7 crystals of two elements listed. Their minimum direct gaps were calculated with G0W0@PBE, run in VASP. Structures were relaxed beforehand with a different method, rev-vdW-DF2. Mean atomic mass here is a formula value, not an output of the runs.

```
crystal    structure  minimum direct gap (eV)  mean atomic mass (u)
BAs      zinc blende                     4.08                    43
MoS2        P6_3/mmc                     2.20                    53
CrSe2       P6_3/mmc                     0.99                    70
InBr            Cmcm                     2.08                    97
HfSe2      CdI2 type                     2.22                   112
HgCl          I4/mmm                     4.37                   118
PbS        rock salt                     0.74                   120
```

Minimum direct gap runs from 0.74 eV for PbS up to 4.37 eV for HgCl. Sorting by mean atomic mass says little about minimum direct gap here.